## Table of computed maximum atomic spin moment and electron affinity for single layers

Listed below are 6 single layers together with their maximum atomic spin moment and electron affinity. These quantities were computed with PBE+D3(BJ), and the calculations were run in the unnamed code.

| crystal | max. spin moment of an atom (μB) | electron affinity (eV) |
|---|---|---|
| NiCl2 | 1.5 | 5.378 |
| TiCrI6 | 3.1 | 4.705 |
| CuCl2 | 0.5 | 6.349 |
| Cr2SiGeTe6 | 3.0 | 4.524 |
| CuC2S2N2 | 0.4 | 5.790 |
| MnBi2Te4 | 4.2 | 4.048 |

The maximum atomic spin moment and the electron affinity vary largely in opposite directions: a larger maximum atomic spin moment usually coincides with a smaller electron affinity. A counterexample is provided by TiCrI6 and Cr2SiGeTe6. With a maximum atomic spin moment of 3.1 μB, TiCrI6 exceeds the 3.0 μB of Cr2SiGeTe6 in this respect, yet its electron affinity is larger: 4.705 eV, as opposed to 4.524 eV for Cr2SiGeTe6. Of all the entries, CuCl2 shows the largest electron affinity (6.349 eV), while MnBi2Te4 shows the smallest electron affinity (4.048 eV).